Here we look at 14 point defects in crystals that contain lead. For each one, PBEsol calculations in the unnamed plane-wave code gave the defect formation energy and gap between filled and empty levels shown in the table.

| crystal | crystal structure | defect | defect formation energy (eV) | gap between filled and empty levels (eV) |
|---|---|---|---|---|
| Sn2Pb5Se3S4 | Imm2 | H interstitial, cell of 29 atoms | 1.42 | 0.0 |
| Sn4Pb2Se3S3 | Pm | Se vacancy (site 3 of 3), cell of 23 atoms | 2.28 | 0.0 |
| SnPb4Se5 | R-3m | Sn-on-Se antisite (site 2 of 3), cell of 30 atoms | 2.52 | 0.0 |
| GePbC2 | P3m1 | Pb vacancy (site 1 of 2), cell of 31 atoms | 4.47 | 0.0 |
| K2Ge2Pb2O7 | P-3 | O vacancy (4-fold site), cell of 25 atoms | 3.29 | 2.0 |
| MgZr2PbS6 | Pmm2 | Pb interstitial, cell of 31 atoms | 0.22 | 0.4 |
| Pb7TeSeS5 | R3m | Se-on-S antisite (site 3 of 5), cell of 42 atoms | 0.07 | 0.2 |
| SnPbSe2 | Cm | Sn vacancy (site 1 of 3), cell of 23 atoms | 1.29 | 0.0 |
| SnPb6Se6S | R3m | Pb vacancy (site 4 of 6), cell of 41 atoms | 1.77 | 0.0 |
| MgPbTeSe | R3m | Te-on-Mg antisite, cell of 28 atoms | 2.99 | 0.3 |
| SnPb3Se4 | Pmn2_1 | Se vacancy (site 3 of 3), cell of 31 atoms | 2.20 | 0.0 |
| MoPbO4 | I4_1/a | Mo interstitial, cell of 25 atoms | 1.95 | 0.8 |
| MgPb5Se4S2 | P-1 | Se-on-Pb antisite (next to 2 S and 4 Se), cell of 36 atoms | 1.97 | 0.4 |
| Pb4Se3S | Pmmm | S-on-Se antisite (site 1 of 2), cell of 32 atoms | -0.04 | 0.1 |

There is no clear tendency between defect formation energy and gap between filled and empty levels among these crystals. The defect energies are for neutral defects, with atoms exchanged with the pure elements.